## Point defects in crystals that contain oxygen: maximum atomic spin moment and maximum gap near the Fermi level

Each of the 9 point defects in crystals that contain oxygen below appears with its maximum atomic spin moment and maximum gap near the Fermi level. The values come from calculations with r2SCAN in the unnamed plane-wave code. We take the geometries from an earlier relaxation with PBE.

```
crystal  crystal structure                               defect  max. spin moment of an atom (μB)  max. gap near the Fermi level (eV)
Al2O3                 C2/m                             12.5% Ge                             0.173                                2.40
YTaO4                 P2/c           Cl-doped, cell of 24 atoms                             0.211                                3.55
TiO2                C222_1            H-doped, cell of 36 atoms                             0.154                                3.63
ZnCdO2               P-4m2         Zn vacancy, cell of 31 atoms                             0.228                                0.60
Si2GeO6                 C2            B-doped, cell of 36 atoms                             0.209                                4.69
MgZn2O3               P3m1           Cu-doped, cell of 36 atoms                             0.677                                0.60
HfO2                P2_1/c         Hf vacancy, cell of 23 atoms                             0.812                                3.49
ScAgO2            P6_3/mmc         Sc vacancy, cell of 31 atoms                             0.358                                2.13
FeBiSO2               P4mm  Bi-on-Fe antisite, cell of 30 atoms                             3.640                                0.59
```

The maximum atomic spin moment ranges from 0.154 μB for H-doped TiO2 to 3.640 μB for the Bi-on-Fe antisite in FeBiSO2. The table shows a tendency for the maximum gap near the Fermi level to decrease as the maximum atomic spin moment increases. Compare the Hf vacancy in HfO2 with the Zn vacancy in ZnCdO2: the maximum atomic spin moment of the Hf vacancy in HfO2, 0.812 μB, exceeds that of the Zn vacancy in ZnCdO2, 0.228 μB, yet the maximum gap near the Fermi level of the Hf vacancy in HfO2, 3.49 eV, is larger than the 0.60 eV of the Zn vacancy in ZnCdO2.